A look at electron affinity, band gap and ionisation energy in films that contain hafnium

For 11 films that contain hafnium, the electron affinity, band gap and ionisation energy listed here come from calculations with LDA, carried out in GPAW.

| crystal | crystal structure | film | electron affinity (eV) | band gap (eV) | ionisation energy (eV) |
|---|---|---|---|---|---|
| HfSnS3(010) | Pnma | 5.5 Å | 4.4 | 1.5 | 5.92 |
| HfO2(010) | P2_1/c | 7.7 Å | 2.1 | 1.9 | 3.96 |
| HfSiC2(11-20) | P3m1 | 8.3 Å | 2.9 | 1.2 | 4.10 |
| ZrHfO4(100) | Pmmn | 7.1 Å | 2.6 | 3.4 | 6.02 |
| SrHfN2(11-20) | R-3m | 4.9 Å | 2.7 | 0.2 | 2.92 |
| HfWO4(001) | P2_1/c | 5.1 Å | 3.8 | 0.9 | 4.77 |
| HfGeO4(100) | Cmmm | 6.5 Å | 6.6 | 1.8 | 8.36 |
| Hf3TiO8(010) | Immm | 10.0 Å | 5.3 | 2.2 | 7.50 |
| HfSnO4(100) | Cmmm | 10.1 Å | 6.3 | 1.3 | 7.59 |
| CaHfO2F2(11-20) | R3m | 5.5 Å | 2.9 | 4.4 | 7.30 |
| HfTiO4(100) | I-4m2 | 3.9 Å | 3.8 | 3.7 | 7.49 |

In most cases, the crystals with the higher ionisation energy are also the ones with the larger electron affinity. ZrHfO4(100) and HfSiC2(11-20) go against the tendency: ZrHfO4(100) has the higher ionisation energy of the two (6.02 eV against 4.10 eV), while its electron affinity is smaller (2.6 eV against 2.9 eV).